This page collects calculated band gaps for 8 crystals that contain sulfur. The calculations used rSCAN in VASP 6.6.1. Before these calculations, all structures had been relaxed with PBEsol. Mean atomic masses were not calculated. They were taken from the formulas.

| crystal | mean atomic mass (u) | band gap (eV) |
|---|---|---|
| Hg7Se2S5 (R3m) | 123.0 | 0.0 |
| SnBiSbS4 (I-4m2) | 82.5 | 0.0 |
| Sb4Te3SeS2 (Cm) | 101.3 | 0.0 |
| Sb4Te3Se2S (Cm) | 106.0 | 0.0 |
| Cd10Hg2Te10SeS (P1) | 121.3 | 0.7 |
| LiGa2CuS4 (I-42m) | 42.3 | 1.5 |
| MgZnSeS (P3m1) | 50.2 | 2.6 |
| Na2SO4 (Fddd) | 20.3 | 5.8 |

The band gap and the mean atomic mass tend to move in opposite directions. Compare Cd10Hg2Te10SeS (band gap 0.7 eV, mean atomic mass 121.3 u) with SnBiSbS4 (band gap 0.0 eV, mean atomic mass 82.5 u). Here the crystal with the larger band gap has the higher mean atomic mass. The mean band gap is 0.0 eV for the 3 crystals that contain antimony. It is 2.1 eV for all other entries. Calculations of this kind do not show whether all of these crystals can be made. Some of them exist only on paper.